Summary of density of states near the Fermi level and work function in films with (110) faces

Using GPAW with PBEsol+D3(BJ), we computed density of states near the Fermi level and work function for 8 films with (110) faces. The values follow. All crystal structures had been relaxed with PBEsol before these calculations.

| crystal | crystal structure | film | DOS within 0.2 eV of the Fermi level (states/eV per atom) | work function (eV) |
|---|---|---|---|---|
| LiZn2HgP2(110) | – | 8 Å, Hg at the surface | 0.367 | 4.9 |
| Al2SbAs(110) | – | 8 Å, As at the surface | 0.254 | 4.9 |
| AlSb(110) | – | 8 Å, Sb at the surface | 0.400 | 4.9 |
| Au(110) | fcc | 7.2 Å | 0.271 | 4.7 |
| AlGaAu(110) | half-Heusler | 10.6 Å | 0.340 | 4.6 |
| Al2BiSb(110) | – | 8 Å, Bi at the surface | 0.352 | 4.5 |
| Al2Cu(110) | antifluorite | 10.1 Å | 0.325 | 4.5 |
| GaInSe2(110) | P4/mmm | 11.3 Å | 0.400 | 4.4 |

Sorting by the density of states near the Fermi level gives no clear trend in the work function.